Computed density and mean nearest-neighbour distance of crystals of space group P-43m

Calculations with r2SCAN in the unnamed code gave density and mean nearest-neighbour distance for 7 crystals of space group P-43m. The table collects the results. Unlike the other columns, the mean atomic mass follows directly from the formula.

```
crystal      density (g/cm³)  mean atomic mass (u)  mean nearest-neighbour distance (Å)
La4Pt4BiSb3            9.812                 159.2                                2.955
Cd4SeS3                4.947                  78.1                                2.563
Al4Sb3As               4.105                  68.5                                2.570
Li8Ag4BiSb3            5.969                  66.3                                2.856
InB3As4                5.411                  55.9                                2.206
Si4Ge3C                3.944                  42.8                                2.152
Al3InN4                4.518                  31.5                                1.938
```

The table shows a tendency. As the mean nearest-neighbour distance grows, the mean atomic mass mostly grows as well. Compare Li8Ag4BiSb3 with Cd4SeS3. The mean nearest-neighbour distance of Li8Ag4BiSb3 is larger: 2.856 Å against 2.563 Å. The mean atomic mass of Li8Ag4BiSb3 is lower: 66.3 u against 78.1 u. The mean nearest-neighbour distance ranges from 1.938 Å for Al3InN4 to 2.955 Å for La4Pt4BiSb3.